# Fermi velocity and density in a set of crystals of space group Cmmm

We calculated the Fermi velocity and density of 11 crystals of space group Cmmm with AM05, using VASP. The table shows the results. The column for mean atomic mass follows from the formula of each crystal and does not depend on the calculations.

| crystal | mean Fermi velocity (×10⁵ m/s) | density (g/cm³) | mean atomic mass (u) |
|---|---|---|---|
| Ag3Au | 12.01 | 12.96 | 130.15 |
| NbMo3 | 7.18 | 10.04 | 95.19 |
| TaMo3 | 7.17 | 12.33 | 117.20 |
| Co2WMo | 4.80 | 13.16 | 99.41 |
| TiMo3 | 4.55 | 9.11 | 83.93 |
| TiSi | 4.41 | 4.50 | 37.98 |
| NbCo2Mo | 4.03 | 9.85 | 76.68 |
| TaCo2Mo | 3.94 | 12.61 | 98.69 |
| TiCo2Mo | 3.36 | 8.73 | 65.42 |
| NiCu | 3.05 | 9.39 | 61.12 |
| AlCo2Mo | 2.74 | 8.27 | 60.20 |

The Fermi velocity ranges from 2.74 ×10⁵ m/s for AlCo2Mo to 12.01 ×10⁵ m/s for Ag3Au. The Fermi velocity and the mean atomic mass tend to rise together: a higher Fermi velocity usually goes with a higher mean atomic mass.

Compared with TiCo2Mo, TiSi has a higher Fermi velocity (4.41 ×10⁵ m/s against 3.36 ×10⁵ m/s) but a lower mean atomic mass (37.98 u against 65.42 u), which runs against the trend. Taking the 5 crystals that contain cobalt separately, their mean Fermi velocity is 3.77 ×10⁵ m/s, compared with 6.39 ×10⁵ m/s for the remaining crystals.